Survey of crystals of space group R3m: maximum zone-centre phonon frequency without LO shift, elastic constant C44, elastic constant C12 and mean nearest-neighbour distance

Each of the 11 crystals of space group R3m in the table has its maximum zone-centre phonon frequency without LO shift, elastic constant C44, elastic constant C12 and mean nearest-neighbour distance from a calculation with SevenNet-l3i5, run in SevenNet. A calculated result does not mean that the crystal can be made. Some of these crystals are so far only on paper.

```
crystal      max. phonon at Γ, no LO shift (cm⁻¹)  C44 (GPa)  C12 (GPa)  mean nearest-neighbour distance (Å)
ZrNb2Co7Mo3                                 334.8       56.7      175.6                                2.494
Hf7NbC4                                     638.5       48.1      103.7                                2.232
MgHfZn3O6                                   613.4       47.5      126.4                                2.023
NiIrRu2Si8                                  366.2       37.4      143.2                                2.401
Al2Cu2Ag                                    316.5       33.2       87.2                                2.626
Ga4SbAs2P                                   319.5       26.4       43.1                                2.464
AlGaSbAs                                    293.3       21.6       36.8                                2.529
B4SbAs5                                     610.1       16.8       61.6                                2.149
HgGeSnO                                     535.2       13.5       32.5                                2.279
CaZnO2                                      515.7       12.0       71.6                                2.058
In5BiSb4                                    152.2       10.5       30.9                                2.886
```

Hf7NbC4 has the highest maximum zone-centre phonon frequency without LO shift in the table, 638.5 cm⁻¹, and In5BiSb4 has the lowest, at 152.2 cm⁻¹. There is a tendency for the maximum zone-centre phonon frequency without LO shift to be lower in crystals whose mean nearest-neighbour distance is larger. Compare Hf7NbC4 with CaZnO2: a larger mean nearest-neighbour distance for Hf7NbC4 (2.232 Å against 2.058 Å) comes with a higher maximum zone-centre phonon frequency without LO shift (638.5 cm⁻¹ against 515.7 cm⁻¹).